The table below lists the work function and density of states near the Fermi level of 14 films with (0001) faces, calculated with PBE in CP2K 2026.2. The crystal structures had been relaxed beforehand with PBEsol, a different method from the one used here.

| crystal | crystal structure | film | work function (eV) | DOS within 0.2 eV of the Fermi level (states/eV per atom) |
|---|---|---|---|---|
| HfSn2(0001) | P6_222 | 12.6 Å | 4.1 | 0.553 |
| VSi2(0001) | P6_222 | 6.3 Å | 4.4 | 1.043 |
| TaSiGe(0001) | P3_212 | 11.1 Å | 4.4 | 0.669 |
| WPb2(0001) | P6_222 | 5.0 Å | 4.0 | 1.005 |
| TaSi2(0001) | P6_422 | 8.7 Å | 4.3 | 0.723 |
| Zn(0001) | hcp | 16.2 Å | 4.2 | 0.200 |
| Lu3Hf2(0001) | – | 13 Å, Hf at the surface | 4.2 | 2.054 |
| Ta2Co9W(0001) | R-3m | 18.4 Å | 4.7 | 1.131 |
| CuS(0001) | P6_3/mmc | 13.5 Å | 3.7 | 0.223 |
| Lu3Y2(0001) | – | 13 Å, Y at the surface | 3.4 | 2.160 |
| BaPb3(0001) | R-3m | 5.7 Å | 2.7 | 0.458 |
| W4Mo(0001) | R-3m | 13.7 Å | 4.2 | 0.569 |
| Cu3Sn(0001) | P6_3/mmc | 4.2 Å | 4.4 | 0.509 |
| TaGe2(0001) | P6_222 | 11.2 Å | 4.5 | 0.712 |

Of all entries, Ta2Co9W(0001) has the largest work function, at 4.7 eV, while BaPb3(0001) has the smallest work function, at 2.7 eV. When density of states near the Fermi level is compared with work function, no clear pattern is found for these crystals. The 4 crystals that contain tantalum have a mean work function of 4.5 eV. For the remaining crystals it is 3.9 eV.